Calculated density, density of states near the Fermi level and volume per atom for crystals of space group P-3m1 that contain silver

Below you will find density, density of states near the Fermi level and volume per atom of 6 crystals of space group P-3m1 that contain silver. The numbers come from optB86b-vdW calculations run in VASP. The mean atomic mass column is worked out from the formula and is not an output of the calculations.

| crystal | density (g/cm³) | DOS within 0.2 eV of the Fermi level (states/eV per atom) | volume per atom (Å³) | mean atomic mass (u) |
|---|---|---|---|---|
| GaAg3 | 9.59 | 0.286 | 17.03 | 98.33 |
| InAg3 | 9.69 | 0.302 | 18.77 | 109.61 |
| Ag3Sn | 9.48 | 0.299 | 19.38 | 110.58 |
| Ag3Sb | 9.36 | 0.316 | 19.74 | 111.34 |
| AgPdSn2 | 8.72 | 0.365 | 21.50 | 112.93 |
| AgPtSn2 | 10.31 | 0.387 | 21.75 | 135.09 |

There are no exceptions here: the order by volume per atom and the order by mean atomic mass are identical. Of all the crystals listed, AgPtSn2 has the largest volume per atom (21.75 Å³) and GaAg3 the smallest (17.03 Å³). If we split the table, the 3 crystals that contain tin come to 20.88 Å³ on average for volume per atom, and the remaining ones to 18.51 Å³.